# Computed values of density and volume per atom for crystals of space group Cm that contain sulfur

For 14 crystals of space group Cm that contain sulfur, the density and volume per atom given below were calculated with MACE-MPA-0, using MACE 0.3.16.

```
crystal      density (g/cm³)  volume per atom (Å³)
Ta3Se3S                10.09                 19.08
KNaPt4Se3S3             6.78                 24.00
Ge3Sn2Se4S              5.40                 24.71
CdCu2SnSe3S             5.33                 24.40
Sn2Sb2Te3S2             5.29                 32.34
Zn3TeSeS                4.96                 24.27
Zn2Be2Te3S              4.95                 23.66
ZnBeTeS                 4.60                 21.14
ZnBe3TeSe2S             4.34                 19.61
ZrSi2SnSO7              4.32                 13.13
ScInS3                  3.85                 22.06
MgZn5S6                 3.63                 20.74
Zr2Ti2SeS7              3.58                 22.46
Mg4Se3S                 2.90                 26.23
```

Among the crystals listed, the density gives no clear indication of the volume per atom. Mean atomic mass in u, divided by volume per atom in Å³ and multiplied by 1.6605, gives the density in g/cm³. CdCu2SnSe3S and Sn2Sb2Te3S2 have nearly the same density (5.33 g/cm³ and 5.29 g/cm³) but clearly different values of volume per atom (24.40 Å³ and 32.34 Å³).